Computed density, transverse speed of sound and elastic constant C44 of selected crystals that contain tellurium

The density, transverse speed of sound and elastic constant C44 of 8 crystals that contain tellurium were computed with VASP 6.6.1, using PBE, and are shown in the following table.

```
crystal     structure  density (g/cm³)  transverse speed of sound (km/s)  C44 (GPa)
ZrTeO           P2_13            6.897                             2.322       47.3
GeSn2Te2Se       P3m1            5.965                             1.808       21.3
Pb2TeSe        P4/mmm            7.835                             1.792       14.9
Cd3SnTe4       P4/mmm            6.756                             1.771       18.6
Cd3Te2Se         P3m1            5.459                             1.581       11.9
ZnCd2HgTe4       P3m1            5.987                             1.534       11.9
SrLi3GaTe4      P-43m            3.957                             1.529        7.9
HgTe           P3_121            8.075                             0.940       11.1
```

The density does not follow the elastic constant C44 in any clear way here. The highest density in the table belongs to HgTe, at 8.075 g/cm³. The lowest belongs to SrLi3GaTe4, at 3.957 g/cm³.